Below are the minimum direct gap, ionisation energy and electron affinity for 9 films that contain aluminium. All values come from PBE+D3(BJ) calculations that I ran in CP2K. The geometries come from an earlier relaxation with PBEsol.

<table>
<tr><th>crystal</th><th>crystal structure</th><th>film</th><th>minimum direct gap (eV)</th><th>ionisation energy (eV)</th><th>electron affinity (eV)</th></tr>
<tr><td>Al2O3(0001)</td><td>R-3c</td><td>4.3 Å</td><td>3.456</td><td>5.612</td><td>2.167</td></tr>
<tr><td>AlGaB2N4(010)</td><td>Cm</td><td>5.7 Å</td><td>2.543</td><td>5.423</td><td>2.880</td></tr>
<tr><td>GaAlN2(11-20)</td><td>P3m1</td><td>4.7 Å</td><td>1.674</td><td>5.494</td><td>3.821</td></tr>
<tr><td>AlCuSe2(110)</td><td>I-42d</td><td>7.9 Å</td><td>1.570</td><td>5.343</td><td>4.027</td></tr>
<tr><td>Al2GaInN4(010)</td><td>Cm</td><td>8.1 Å</td><td>1.491</td><td>5.470</td><td>3.979</td></tr>
<tr><td>AlGaS3(010)</td><td>Cm</td><td>3.6 Å</td><td>1.401</td><td>5.366</td><td>3.965</td></tr>
<tr><td>AlBPN(010)</td><td>Cm</td><td>6.1 Å</td><td>1.275</td><td>4.949</td><td>3.693</td></tr>
<tr><td>Al2Ga2InSb5(11-20)</td><td>R3m</td><td>8.8 Å</td><td>1.127</td><td>4.651</td><td>3.980</td></tr>
<tr><td>AlInAg2Se4(100)</td><td>I-4</td><td>15.0 Å</td><td>0.534</td><td>5.737</td><td>5.334</td></tr>
</table>

Of all entries, Al2O3(0001) shows the largest minimum direct gap (3.456 eV), while AlInAg2Se4(100) shows the smallest minimum direct gap (0.534 eV). Sorting the table by minimum direct gap puts most crystals in roughly the reverse order by electron affinity, so a larger minimum direct gap usually means a smaller electron affinity.

I find that AlCuSe2(110) and AlBPN(010) break the tendency. AlCuSe2(110) has the larger minimum direct gap (1.570 eV to 1.275 eV), while its electron affinity, 4.027 eV, is larger than that of AlBPN(010), 3.693 eV. Mean minimum direct gap: 1.051 eV for the 3 crystals that contain indium, 1.986 eV for the others.